Calculated formation energy and elastic constant C13 for crystals of space group P4/mmm

We report the formation energy and elastic constant C13 of 10 crystals of space group P4/mmm. All values were computed with PET-OMat-S in UPET 0.3.1.

| crystal | formation energy (eV/atom) | C13 (GPa) |
|---|---|---|
| BaGa4Ag3 | -0.192 | 35.35 |
| CoCuSn4 | -0.024 | 39.51 |
| HfZn2Al | -0.318 | 68.45 |
| Fe4CoPd5 | -0.035 | 108.31 |
| Zn2AlCu3 | -0.141 | 110.46 |
| Ti2AuPt | -0.644 | 123.71 |
| MnFe6Ge | -0.022 | 149.23 |
| Fe4Co3Pd | 0.000 | 163.85 |
| Ta2CuRu | -0.063 | 205.80 |
| TaNbPt6 | -0.559 | 219.72 |

The table gives no clear link between the elastic constant C13 and the formation energy. The mean formation energy is -0.019 eV/atom over the 3 crystals that contain iron. It is -0.277 eV/atom over the remaining crystals. At 0.000 eV/atom, Fe4Co3Pd shows the highest formation energy of the set. Ti2AuPt shows the lowest, with -0.644 eV/atom.